## Substitution energy and maximum gap near the Fermi level for a set of point defects in crystals that contain zirconium

The substitution energy and maximum gap near the Fermi level given here for 8 point defects in crystals that contain zirconium are calculated values, obtained with PBE in SIESTA.

```
crystal     crystal structure                      defect  substitution energy (eV)  max. gap near the Fermi level (eV)
ZrFe2PbO6                  R3  Ca-doped, cell of 40 atoms                     -4.53                               0.961
ZrHfO4                   Cmmm  Si-doped, cell of 24 atoms                      4.32                               2.910
BaZrO3                 I4/mcm  Sc-doped, cell of 30 atoms                      2.23                               3.077
ZrO2                   P2_1/c   S-doped, cell of 24 atoms                      4.25                               3.144
Ba3Zr2HfO9             P4/mmm   K-doped, cell of 30 atoms                      4.20                               3.220
BaZr2PbO6                Pmm2  Sr-doped, cell of 40 atoms                      0.18                               3.256
Sr2ZrHfO6                I4/m   H-doped, cell of 30 atoms                      5.98                               3.855
Y4ZrHfO10                Amm2  Sc-doped, cell of 32 atoms                      0.25                               4.433
```

The substitution energy shows no clear dependence on the maximum gap near the Fermi level among these crystals. For the 4 crystals that contain hafnium, the mean maximum gap near the Fermi level amounts to 3.604 eV. For all others it is 2.610 eV. Only neutral defects are considered, and the exchange of atoms is taken to be with the pure elements.